Results for the formation energy and degree of spin polarisation near the Fermi level of crystals of space group R3m that contain oxygen

The table lists the formation energy and degree of spin polarisation near the Fermi level of 14 crystals of space group R3m that contain oxygen, calculated with PBE in Quantum ESPRESSO.

| crystal | formation energy (eV/atom) | degree of spin polarisation (%) |
|---|---|---|
| LuCrFeO4 | −2.22 | 56 |
| TiV3O6 | −2.14 | 31 |
| LaCrFeO4 | −2.07 | 23 |
| LuCoNiO4 | −1.76 | 83 |
| LiMnO2 | −1.72 | 88 |
| Mg2ZnCuO4 | −1.72 | 100 |
| ZrRuPb2O6 | −1.69 | 100 |
| VBiO3 | −1.66 | 98 |
| LiFeO2 | −1.47 | 13 |
| CrInFeO4 | −1.45 | 50 |
| Mn2SbAsO6 | −1.36 | 100 |
| InFeNiO4 | −1.09 | 13 |
| MgCu4O5 | −0.83 | 17 |
| RuBiO3 | −0.81 | 50 |

A mean degree of spin polarisation near the Fermi level of 31 % was found for the 5 crystals that contain iron, and one of 74 % for the rest. We found no systematic connection between the degree of spin polarisation near the Fermi level and the formation energy here. These results did not indicate whether all listed crystals are accessible in practice, and some of them have been described only on paper.